**Mean nearest-neighbour distance and surface energy of films with (100) faces that contain ruthenium**

For 10 films with (100) faces that contain ruthenium, the table gives the mean nearest-neighbour distance and surface energy as calculated with PET-OMat-S in UPET.

| crystal | crystal structure | film | mean nearest-neighbour distance (Å) | surface energy (J/m²) |
|---|---|---|---|---|
| NiRuSiGe(100) | P2_1 | 4.7 Å | 2.411 | 1.4 |
| CoRu3(100) | Imm2 | 4.0 Å | 2.467 | 2.9 |
| TaRuN(100) | P4/nmm | 6.0 Å | 2.108 | 2.6 |
| RuSb2(100) | Pnnm | 9.0 Å | 2.580 | 1.5 |
| NiPdRuSi6(100) | I4mm | 7.8 Å | 2.375 | 1.1 |
| TaNbRu2(100) | P2/m | 13.5 Å | 2.658 | 2.2 |
| Ni7RuSi4(100) | C2/m | 10.1 Å | 2.305 | 1.8 |
| Rh5Ru(100) | C2/m | 5.7 Å | 2.630 | 2.4 |
| ScTaRu2Si2(100) | Pmn2_1 | 8.0 Å | 2.480 | 2.3 |
| RuGeS(100) | Pmn2_1 | 4.5 Å | 2.342 | 1.3 |

Of all the crystals listed, TaNbRu2(100) has the largest mean nearest-neighbour distance (2.658 Å) and TaRuN(100) the smallest (2.108 Å). Sorting by mean nearest-neighbour distance does not bring the surface energy into any recognisable order for this set.